Lattice parameter b, band gap and volume per atom for a set of crystals of space group P2_1/c that contain antimony

The table below lists the lattice parameter b, band gap and volume per atom of 7 crystals of space group P2_1/c that contain antimony, calculated with PBEsol in the unnamed code. Unlike the other columns, the mean atomic mass comes from the formula alone and not from the calculations. Calculated with PBEsol, a band gap usually comes out below the measured value.

```json
[
  {"crystal": "NaSb", "b (Å)": 6.328, "band gap (eV)": 0.375, "volume per atom (Å³)": 29.111, "mean atomic mass (u)": 72.4},
  {"crystal": "RhSb2", "b (Å)": 6.561, "band gap (eV)": 0.000, "volume per atom (Å³)": 21.662, "mean atomic mass (u)": 115.5},
  {"crystal": "Sb2Se5", "b (Å)": 5.191, "band gap (eV)": 0.500, "volume per atom (Å³)": 28.657, "mean atomic mass (u)": 91.2},
  {"crystal": "FeSbTe", "b (Å)": 6.283, "band gap (eV)": 0.394, "volume per atom (Å³)": 19.752, "mean atomic mass (u)": 101.7},
  {"crystal": "AgSb2", "b (Å)": 5.913, "band gap (eV)": 0.256, "volume per atom (Å³)": 28.720, "mean atomic mass (u)": 117.1},
  {"crystal": "Sb2O5", "b (Å)": 4.870, "band gap (eV)": 0.436, "volume per atom (Å³)": 11.549, "mean atomic mass (u)": 46.2},
  {"crystal": "NbSbO4", "b (Å)": 5.377, "band gap (eV)": 2.092, "volume per atom (Å³)": 13.574, "mean atomic mass (u)": 46.4}
]
```

As a rule, though with some exceptions, the crystals with the larger band gaps have the smaller lattice parameters b. NbSbO4 goes against this trend. Its band gap is larger than that of Sb2O5, 2.092 eV against 0.436 eV. Yet its lattice parameter b is larger, 5.377 Å against 4.870 Å. Of all entries, Sb2O5 has the smallest lattice parameter b at 4.870 Å, and RhSb2 the largest at 6.561 Å.